### A look at ionisation energy and band gap in films with (100) faces

For 9 films with (100) faces, the ionisation energy and band gap listed here come from calculations with PBE, carried out in GPAW. Before these calculations, the crystal structures had been relaxed with a different method, PBEsol.

```
crystal         crystal structure   film  ionisation energy (eV)  band gap (eV)
LiSnSb(100)                Cmc2_1  6.4 Å                    3.77           0.31
Ga3SbAs2(100)               I-4m2  8.2 Å                    4.53           0.74
AlGaInAs3(100)               Imm2  6.2 Å                    4.87           0.18
In2CuPS2(100)               I-4m2  4.0 Å                    5.00           0.85
Si3GeC2(100)                 Imm2  6.4 Å                    5.04           0.35
Ga5As3P2(100)                Imm2  5.9 Å                    5.07           0.29
HfO2(100)                P4_2/nmc  3.6 Å                    6.05           3.91
Li2GeO3(100)               Cmc2_1  9.6 Å                    6.15           3.83
HfTiO4(100)                    C2  4.8 Å                    7.95           3.91
```

In most cases, the crystals with the larger band gap are also the ones with the higher ionisation energy. Not every crystal follows suit. Although Ga3SbAs2(100) exceeds Ga5As3P2(100) in band gap, with 0.74 eV against 0.29 eV, its ionisation energy of 4.53 eV is lower than that of Ga5As3P2(100), which is 5.07 eV. Of all the crystals listed, HfTiO4(100) has the highest ionisation energy, namely 7.95 eV, and LiSnSb(100) the lowest, namely 3.77 eV.